Maximum gap near the Fermi level and maximum atomic spin moment of point defects in crystals that contain sulfur

The table below gives maximum gap near the Fermi level and maximum atomic spin moment for 7 point defects in crystals that contain sulfur. All values were obtained from HSE06 calculations carried out in VASP. Prior to these calculations, the structures were relaxed with PBEsol.

```
crystal	crystal structure	defect	max. gap near the Fermi level (eV)	max. spin moment of an atom (μB)
InS	–	5.56% Ge, sheet	1.890	0.14
PtS2	–	25% Al, sheet	1.952	0.11
W2MoSe3S3	–	11.1% P, sheet	1.679	0.10
HfS2	–	Hf vacancy, sheet, cell of 35 atoms	1.058	0.36
Bi2SO2	I4/mmm	Bi vacancy, cell of 24 atoms	1.590	0.35
GaS	–	Si-doped, sheet, cell of 36 atoms	2.730	0.04
MoTeS	–	8.33% P, sheet	0.825	0.18
```

- Among these crystals, Si-doped GaS has the largest maximum gap near the Fermi level, 2.730 eV, and MoTeS with 8.33% P the smallest, 0.825 eV.
- As a rule, though not without exceptions, the crystals with the larger maximum atomic spin moments show the smaller maximum gaps near the Fermi level.
- InS with 5.56% Ge runs against this trend. Its maximum atomic spin moment is larger than that of W2MoSe3S3 with 11.1% P (0.14 μB against 0.10 μB), yet its maximum gap near the Fermi level is larger (1.890 eV against 1.679 eV).